Listed below are 8 films with (11-20) faces that contain germanium together with their minimum direct gap, ionisation energy, electron affinity and surface energy relative to the bulk and H2, as calculated in CP2K at the PBE level.

| crystal | crystal structure | film | minimum direct gap (eV) | ionisation energy (eV) | electron affinity (eV) | surface energy against bulk and H2 (J/m²) |
|---|---|---|---|---|---|---|
| Si2GeSn(11-20) | P3m1 | 4.1 Å, H-capped | 3.20 | 5.517 | 2.7 | 0.197 |
| SiGe(11-20) | P-3m1 | 9.9 Å, H-capped | 1.28 | 4.577 | 3.5 | 0.224 |
| SiGe2Sn(11-20) | R3m | 8.4 Å, H-capped | 1.16 | 4.581 | 3.6 | 0.231 |
| SiGe2Sn3(11-20) | P3m1 | 8.6 Å, H-capped | 0.79 | 4.639 | 3.9 | 0.243 |
| SiGe4Sn(11-20) | P3m1 | 8.2 Å, H-capped | 1.15 | 4.588 | 3.7 | 0.276 |
| SiGe5(11-20) | P3m1 | 4.0 Å, H-capped | 2.11 | 5.015 | 3.1 | 0.295 |
| GeSn(11-20) | R-3m | 4.4 Å, H-capped | 1.62 | 5.048 | 3.7 | 0.311 |
| Ge3Sn(11-20) | R3m | 8.5 Å, H-capped | 0.72 | 4.503 | 3.8 | 0.344 |

The ionisation energy ranges from 4.503 eV for Ge3Sn(11-20) up to 5.517 eV for Si2GeSn(11-20). There is a tendency, rather than a strict rule, for a higher ionisation energy to accompany a larger minimum direct gap. The trend does not hold for SiGe2Sn3(11-20) and SiGe(11-20). Although the ionisation energy of SiGe2Sn3(11-20) is higher (4.639 eV against 4.577 eV), its minimum direct gap of 0.79 eV is smaller than the 1.28 eV of SiGe(11-20).